Here we have 7 films with (10-10) faces, and for each one the table lists the electron affinity and minimum direct gap, all calculated with PBEsol in CP2K.

```
crystal            crystal structure                    film  electron affinity (eV)  minimum direct gap (eV)
BaCa2F6(10-10)                 P-3m1                   3.5 Å                     2.1                     5.92
SiC(10-10)                    P6_3mc         5.3 Å, H-capped                     1.8                     3.27
Cs5RbCl6(10-10)                P-3m1                  12.6 Å                     2.1                     3.26
ZnS(10-10)                  wurtzite                  13.1 Å                     3.8                     2.19
ZnTe(10-10)                        –  7 Å, Te at the surface                     3.2                     1.77
Y2Sc4Ga3N9(10-10)                  –   8 Å, Y at the surface                     3.5                     0.92
Ga5InAs6(10-10)                 P31m                  18.2 Å                     4.1                     0.72
```

As a rough rule in this table, a larger electron affinity goes along with a smaller minimum direct gap, with some exceptions. One exception is BaCa2F6(10-10) against SiC(10-10): BaCa2F6(10-10) has the larger electron affinity (2.1 eV against 1.8 eV), yet its minimum direct gap is larger, 5.92 eV against 3.27 eV. Of all the crystals here, Ga5InAs6(10-10) gives the largest electron affinity, 4.1 eV, and SiC(10-10) the smallest electron affinity, 1.8 eV.